# Maximum atomic spin moments for a set of crystals that contain indium

In the table below are the maximum atomic spin moments of 11 crystals that contain indium. These values were not taken from elsewhere but calculated by us with r2SCAN in VASP 6.6.1. We took the crystal structures as relaxed earlier with PBEsol. The mean atomic mass depends only on the formula, so it is not an outcome of the calculations.

```
crystal            mean atomic mass (u)  max. spin moment of an atom (μB)
InMo4Se8 (F-43m)                     87                              0.25
In3CoAu2 (P3m1)                     133                              1.76
ScCrInC (P-6m2)                      56                              2.35
Mn9Ga2In (P-62m)                     62                              2.98
GaIn2FeS6 (P-6m2)                    55                              3.09
InRuF4 (P-43m)                       49                              3.29
CrIn2O4 (spinel)                     49                              3.58
MnAlIn2O6 (P-6m2)                    41                              3.71
MnIn2AgSeS3 (Cm)                     71                              4.13
EuIn2SiGe (I4mm)                     96                              6.52
GdIn (CsCl type)                    136                              6.93
```

The maximum atomic spin moment ranges from 0.25 μB for InMo4Se8 up to 6.93 μB for GdIn. The mean atomic mass and the maximum atomic spin moment do not appear to be connected in any clear way for these crystals.